### Films with (11-20) faces that contain gold: work function and mean nearest-neighbour distance

The table lists work function and mean nearest-neighbour distance for 11 films with (11-20) faces that contain gold, calculated with PBEsol in GPAW.

```
crystal            crystal structure                    film  work function (eV)  mean nearest-neighbour distance (Å)
BaAu2(11-20)                  P6/mmm                   4.8 Å                3.96                                2.957
Ba3Au8Sn7(11-20)                   –  8 Å, Au at the surface                3.76                                2.929
AuSn(11-20)                NiAs type                   4.3 Å                4.11                                2.733
AuGe2SbTe5(11-20)               P3m1                   6.4 Å                4.48                                2.716
AgAu2Pd3(11-20)                    –  8 Å, Ag at the surface                4.72                                2.703
AuPdSn2(11-20)                 P-3m1                   8.3 Å                4.55                                2.700
CuAuSnBi(11-20)                 P3m1                   6.5 Å                4.49                                2.674
ZnAu2Pd3(11-20)                    –  8 Å, Zn at the surface                4.70                                2.629
MgTiAu2Ge2(11-20)                R3m                   8.6 Å                4.49                                2.619
AlAgAu(11-20)                    R3m                   7.4 Å                4.53                                2.593
NiAuPdSn(11-20)                 P3m1                   6.0 Å                4.65                                2.505
```

- The work function is mostly smaller where the mean nearest-neighbour distance is larger.
- Against this tendency, the mean nearest-neighbour distance of AgAu2Pd3(11-20) exceeds that of MgTiAu2Ge2(11-20) (2.703 Å against 2.619 Å), while its work function is larger: 4.72 eV against 4.49 eV.
- A further exception is ZnAu2Pd3(11-20) against AlAgAu(11-20): its mean nearest-neighbour distance is larger (2.629 Å against 2.593 Å), but its work function is larger (4.70 eV against 4.53 eV).
- The work function is largest for AgAu2Pd3(11-20), at 4.72 eV, and smallest for Ba3Au8Sn7(11-20), at 3.76 eV.